Crystals of four elements: band gaps

The following table contains calculated band gaps for 13 crystals of four elements. The calculations used LAK as implemented in VASP. These calculations used structures relaxed in advance with HSE06. The mean atomic mass is not a result of the calculations. It follows from the chemical formula.

```
crystal     structure  mean atomic mass (u)  band gap (eV)
Li2HgSiSe4      I-42m                 69.80           1.89
CuAgSb2S4      Pmn2_1                 67.90           1.16
Ba2LuRuO6       Fm-3m                 64.67           1.10
AlHgNO           Pmma                 64.39           2.37
CdSiAsP            Cc                 61.60           1.76
HfCd4SiO8        P2/m                 56.01           1.94
AlGaAg2S4         I-4                 55.09           2.44
ZnCdSn2O6          R3                 51.12           2.05
Ba2ZrTiO6      P4/mmm                 50.97           2.38
BaAlGaO4         P6_3                 42.58           4.08
Sc2InCu3O6       C2/m                 40.95           2.27
Ba2Al3GaO8         P3                 39.52           4.23
Sc3Ga3WO12         R3                 37.89           3.93
```

- The table shows a tendency for the band gap and the mean atomic mass to vary in opposite directions.
- Although AlGaAg2S4 has a larger band gap than Sc2InCu3O6 (2.44 eV and 2.27 eV), its mean atomic mass of 55.09 u is higher than the 40.95 u of Sc2InCu3O6.
- Among the crystals, the 4 that contain gallium average 3.67 eV in band gap, against 1.88 eV for the remainder.
- Although their band gap is almost equal, 2.37 eV for AlHgNO and 2.38 eV for Ba2ZrTiO6, the two differ clearly in mean atomic mass: 64.39 u against 50.97 u.
- Ba2Al3GaO8 has the largest band gap in the table, 4.23 eV. The smallest value, 1.10 eV, belongs to Ba2LuRuO6.

It cannot be inferred from these calculations that all of the crystals are obtainable in practice, and some have so far been proposed only theoretically.